### Mean nearest-neighbour distance and density of crystals of space group Pmm2

Below are the mean nearest-neighbour distance and density of 10 crystals of space group Pmm2. The values come from PET-OMat-S calculations done in UPET, not from measurement. The column with the mean atomic mass needs no calculation, since the formula fixes it.

| crystal | mean atomic mass (u) | mean nearest-neighbour distance (Å) | density (g/cm³) |
|---|---|---|---|
| Au3Pd3Sn2 | 143 | 2.8654 | 13.3 |
| Ta3Nb3Sn2 | 132 | 2.7169 | 11.6 |
| MgCdHg2Te3S | 119 | 2.7180 | 6.0 |
| Co4Cu5Pt3 | 95 | 2.5307 | 12.4 |
| CuRu3 | 92 | 2.6129 | 11.3 |
| TiTaW2Si4 | 89 | 2.5794 | 9.6 |
| SiGe7 | 67 | 2.4619 | 4.8 |
| Na4Mn4As3P | 47 | 2.5706 | 4.3 |
| Al2CoNi | 43 | 2.4531 | 5.7 |
| TiNbV2Si8 | 39 | 2.4900 | 4.7 |

As a rule, the density tends to be higher where the mean atomic mass is higher. An example that does not fit is MgCdHg2Te3S, whose mean atomic mass (119 u) is higher than that of CuRu3 (92 u), although its density (6.0 g/cm³) is lower than that of CuRu3 (11.3 g/cm³). The lower density of MgCdHg2Te3S comes from the room its atoms take up. The volume per atom is 33.0 Å³ for MgCdHg2Te3S and 13.4 Å³ for CuRu3, and this outweighs the heavier atoms of MgCdHg2Te3S, because density is mean atomic mass divided by volume per atom. At the top of the range in density sits Au3Pd3Sn2 with 13.3 g/cm³, and at the bottom Na4Mn4As3P with 4.3 g/cm³.